### Gap between filled and empty levels and defect formation energy of point defects in crystals that contain carbon

Calculations with PBEsol in Quantum ESPRESSO gave the gap between filled and empty levels and defect formation energy listed here for 9 point defects in crystals that contain carbon.

| crystal | crystal structure | defect | gap between filled and empty levels (eV) | defect formation energy (eV) |
|---|---|---|---|---|
| SiC | wurtzite | Si-on-C antisite, cell of 48 atoms | 1.7 | 3.4 |
| ZrSiC2 | R3m | Zr-on-Si antisite, cell of 28 atoms | 0.8 | -0.3 |
| Si5SnC6 | Pm | Si vacancy (site 3 of 5), cell of 23 atoms | 0.4 | 6.6 |
| SiC5 | P3m1 | C vacancy (site 2 of 5), +0.75% biaxial strain in the (0001) plane, cell of 53 atoms | 0.3 | 0.7 |
| GeSiC2 | P3m1 | C vacancy (next to 1 Ge and 3 Si), −1% biaxial strain in the (0001) plane, cell of 31 atoms | 0.2 | 3.5 |
| SiSnC2 | P3m1 | H interstitial, cell of 33 atoms | 0.0 | 2.0 |
| Si5PbC6 | P3m1 | Cu interstitial, cell of 37 atoms | 0.0 | 4.4 |
| GeC3 | P-4m2 | C vacancy (next to 2 C), cell of 31 atoms | 0.0 | -0.5 |
| GePbC2 | P-4m2 | Pb vacancy, cell of 31 atoms | 0.0 | 4.2 |

Here the gap between filled and empty levels shows no consistent relation to the defect formation energy.

The energies listed are for neutral defects. The pure elements serve as the source and sink of exchanged atoms.